Calculated volume per atom and density of crystals that contain phosphorus

The volume per atom and density of 9 crystals that contain phosphorus were calculated with MS2. The program was VASP. The results are in the table.

| crystal | structure | volume per atom (Å³) | density (g/cm³) |
|---|---|---|---|
| Ni3P | Cu3Au type | 10.18 | 8.440 |
| In4BiP3 | P-43m | 28.40 | 5.563 |
| In4SbP3 | P-43m | 27.77 | 5.038 |
| In4AsP3 | P-43m | 26.35 | 4.940 |
| Al2Ga2PN3 | Pmm2 | 12.70 | 4.354 |
| Ca2SnPI3 | P4/mmm | 33.81 | 4.283 |
| Ca2SnPBr3 | P4/mmm | 29.45 | 3.782 |
| BP | NiAs type | 10.06 | 3.449 |
| ScAlP2 | P3m1 | 23.36 | 2.380 |

Ni3P has the highest density in the table, 8.440 g/cm³. The lowest density belongs to ScAlP2, with 2.380 g/cm³. In this table, knowing the density does not tell us much about the volume per atom.

Density is the mean atomic mass divided by the volume per atom. With the mass in u and the volume in Å³, multiply by 1.6605 to get g/cm³. A similar density does not mean a similar volume per atom. Al2Ga2PN3 and Ca2SnPI3 show this. Their density values are 4.354 g/cm³ and 4.283 g/cm³. Their volume per atom values are 12.70 Å³ and 33.81 Å³. Going down the group in In4AsP3 4.940 g/cm³, In4SbP3 5.038 g/cm³, In4BiP3 5.563 g/cm³, the density rises step by step.